### The elastic constant C12, elastic constant C44 and Young's modulus of crystals that contain palladium, calculated

The table gives elastic constant C12, elastic constant C44 and Young's modulus for 12 crystals that contain palladium, calculated with MACE-MPA-0 in MACE. Some of these crystals exist only on paper. Calculations of this sort do not show whether they can all be made.

```
crystal      structure  C12 (GPa)  C44 (GPa)  Young's modulus (GPa)
Co3PdSi4            R3      160.6       84.6                    238
Co6PdPtSi8          R3      166.5       79.3                    224
TiFePd6         P4/mmm      141.9      100.8                    208
NiPdPt            P3m1      154.0       62.3                    189
Fe2Pd3Pt2       I4/mmm       91.1       94.3                    151
Pd3Pt3Si2Ge        P-6      170.1       58.4                    126
AuPd            P4/mmm      102.1       71.1                    103
GaInCu2Pd2       P-6m2      124.2       19.4                     95
SrFePdGe2        I-4m2       21.8       41.6                     94
PdSe2             Pa-3       52.7       25.7                     67
LiPdSn2        Heusler       58.5       13.0                     36
MgGa6Pd         P4/mmm       46.5        5.3                     21
```

On the whole, the Young's modulus is higher where the elastic constant C44 is higher. Not every pair follows the tendency. TiFePd6 has a higher elastic constant C44 than Co3PdSi4 (100.8 GPa and 84.6 GPa), but its Young's modulus is lower (208 GPa and 238 GPa). The same holds for Fe2Pd3Pt2 compared with Co6PdPtSi8. The elastic constant C44 of Fe2Pd3Pt2, 94.3 GPa, is higher than the 79.3 GPa of Co6PdPtSi8, yet its Young's modulus, 151 GPa, is lower than 224 GPa. The elastic constant C44 ranges from 5.3 GPa for MgGa6Pd to 100.8 GPa for TiFePd6. The 3 crystals that contain iron have a mean elastic constant C44 of 78.9 GPa. The others average 46.6 GPa.